### Computed ionisation energy, electron affinity and band gap for films with (100) faces

We calculated the ionisation energy, electron affinity and band gap of 6 films with (100) faces with PBE0, running the calculations in the unnamed code. The table gathers the results. The geometry of each crystal comes from an earlier relaxation with PBEsol, a separate method.

```
crystal         crystal structure    film  ionisation energy (eV)  electron affinity (eV)  band gap (eV)
NaScZn4N4(100)               P2/m   5.8 Å                     4.4                     1.9           2.55
Bi2SeO2(100)               I4/mmm   7.7 Å                     5.6                     2.8           2.83
ScTaO4(100)                  Cmmm  13.3 Å                     8.2                     5.1           3.05
CeYAg2Se4(100)               C2/m  12.3 Å                     5.9                     2.9           3.06
KLaTi2O6(100)               I-42m  10.9 Å                     7.6                     2.9           4.70
TiO2(100)                    Pbcn  11.3 Å                     9.3                     4.5           4.84
```

As a rough rule, crystals with a larger electron affinity also tend to have a higher ionisation energy. The trend breaks for ScTaO4(100) and TiO2(100): ScTaO4(100) has a larger electron affinity (5.1 eV, against 4.5 eV for TiO2(100)), but the ionisation energy of ScTaO4(100) is lower, at 8.2 eV against 9.3 eV. Start by finding the ends of the range. TiO2(100) has the highest ionisation energy in the table, 9.3 eV, and NaScZn4N4(100) has the lowest ionisation energy, 4.4 eV.